Calculations with HSE03 in VASP give the maximum atomic spin moment and maximum gap near the Fermi level of the 8 point defects in crystals that contain nitrogen shown in the table. Before the calculations, each structure was relaxed using r2SCAN.

```
crystal     crystal structure                                      defect  max. spin moment of an atom (μB)  max. gap near the Fermi level (eV)
LiSi2N3                Cmc2_1            H interstitial, cell of 37 atoms                             0.059                               3.631
Si3N4                   I-43d                   B-doped, cell of 28 atoms                             0.089                               4.603
Al2GaB3N6                P3m1                  Si-doped, cell of 48 atoms                             0.120                               1.859
Hf3N4                   I-43d            N interstitial, cell of 29 atoms                             0.269                               1.361
Sc2GaIn2N5                 Cm                   C-doped, cell of 30 atoms                             0.278                               1.605
AlGaB4N6                   Pm                  Zn-doped, cell of 24 atoms                             0.314                               2.991
ScInN2                   Amm2  Sc vacancy (site 2 of 3), cell of 23 atoms                             0.366                               1.138
CaLiN                    Pnma                Ca vacancy, cell of 23 atoms                             0.495                               0.875
```

The maximum gap near the Fermi level is largest for B-doped Si3N4 and smallest for the Ca vacancy in CaLiN, at 4.603 eV and 0.875 eV respectively. A larger maximum gap near the Fermi level mostly goes with a smaller maximum atomic spin moment in this table. An exception: Zn-doped AlGaB4N6 has a larger maximum gap near the Fermi level than the N interstitial in Hf3N4 (2.991 eV and 1.361 eV), but the maximum atomic spin moment of Zn-doped AlGaB4N6, 0.314 μB, is larger than that of the N interstitial in Hf3N4, 0.269 μB.